# Computed electron affinity and surface energy for a set of films that contain phosphorus

Calculations with r2SCAN, carried out in GPAW 26.7.0, gave the electron affinity and surface energy of 8 films that contain phosphorus shown in the table.

| crystal | crystal structure | film | electron affinity (eV) | surface energy (J/m²) |
|---|---|---|---|---|
| BPS4(100) | I-4 | 13.2 Å | 3.39 | 0.630 |
| Al2AsP(11-20) | R3m | 7.9 Å | 4.19 | 0.915 |
| BP(110) | zinc blende | 9.6 Å | 5.04 | 2.088 |
| OsP2(010) | Pnnm | 8.8 Å | 5.11 | 2.002 |
| Al2In3As3P2(010) | Cm | 4.1 Å | 3.56 | 0.592 |
| In3As2P(100) | I-4m2 | 6.4 Å | 4.45 | 0.662 |
| In2AsP(11-20) | R3m | 8.4 Å | 3.91 | 0.623 |
| Al2PN(11-20) | P3m1 | 7.0 Å | 3.49 | 0.445 |

When the crystals were compared pairwise, the one with the larger electron affinity usually also had the higher surface energy. For Al2In3As3P2(010) and BPS4(100), the relation was reversed: Al2In3As3P2(010) had the larger electron affinity (3.56 eV, compared with 3.39 eV), yet its surface energy (0.592 J/m²) was lower than that of BPS4(100) (0.630 J/m²).